**Results for crystals with the wurtzite structure: lattice parameter c and volume per atom**

We calculated the lattice parameter c and volume per atom of 8 crystals with the wurtzite structure with LAK, using VASP, and collect the results here.

```
crystal  c (Å)  volume per atom (Å³)
GeC      5.369                 12.40
InN      5.785                 16.17
ZnS      6.336                 20.37
MgS      6.476                 22.65
ZnSe     6.675                 23.81
MgSe     6.857                 26.55
GeSn     7.280                 30.66
GaSb     7.292                 30.77
```

In this table, GaSb has the largest volume per atom, at 30.77 Å³, and GeC the smallest, at 12.40 Å³. In this table the ranking by volume per atom and the ranking by lattice parameter c agree completely.